Crystals of space group P4mm: volume per atom and density

I calculated the volume per atom and density for 10 crystals of space group P4mm with AM05, using SIESTA, and list the results below. Note on the table: the mean atomic mass is taken from the formula and is not a calculated quantity.

```
crystal     volume per atom (Å³)  mean atomic mass (u)  density (g/cm³)
TiNb2NiCu6                  13.0                  67.4              8.6
NbAlNiRu                    13.7                  69.9              8.4
PbTiO3                      12.5                  60.6              8.0
TiAlNiRu                    13.2                  58.7              7.4
CoSbO3                      11.1                  45.7              6.9
TiPbSO2                     16.7                  63.8              6.4
CoAsO3                      10.4                  36.4              5.8
BaTiSe3                     25.7                  84.4              5.5
CaTiO3                      11.6                  27.2              3.9
RbNaHI                      34.7                  59.1              2.8
```

I find the largest value of volume per atom for RbNaHI, 34.7 Å³, and the smallest for CoAsO3, 10.4 Å³. As a rule, a larger volume per atom goes with a higher mean atomic mass in this table, with some exceptions. RbNaHI and TiNb2NiCu6 go against this: RbNaHI has the larger volume per atom of the two (34.7 Å³ against 13.0 Å³), yet its mean atomic mass is lower (59.1 u against 67.4 u). Another case I noted: the volume per atom of TiAlNiRu is larger than that of PbTiO3 (13.2 Å³ and 12.5 Å³), while its mean atomic mass, at 58.7 u, is lower than the 60.6 u I obtained for PbTiO3.